## Calculated maximum atomic spin moments for crystals that contain europium

Below are calculated values of the maximum atomic spin moments for 6 crystals that contain europium. The method throughout was PBEsol+U, run in VASP. The geometries used here come from an earlier relaxation with PBE. The mean atomic mass given in the table is simply taken from the formula of each crystal.

```
crystal,mean atomic mass (u),max. spin moment of an atom (μB)
BaEu3O4 (Pm-3m),82.2,6.73
EuOs4Sb12 (Im-3),139.6,6.75
KEuAl2Au2 (Cm),106.5,6.75
Eu3CoO4 (Pm-3m),72.4,6.58
SrEu3O4 (Pm-3m),75.9,6.72
Eu3CdO4 (Pm-3m),79.0,6.68
```

There is a general tendency in the table for a higher mean atomic mass to go with a larger maximum atomic spin moment, although it does not hold for every pair. Compare Eu3CdO4 and SrEu3O4. Although Eu3CdO4 has the higher mean atomic mass (79.0 u, with 75.9 u for SrEu3O4), its maximum atomic spin moment is smaller, at 6.68 μB against 6.72 μB.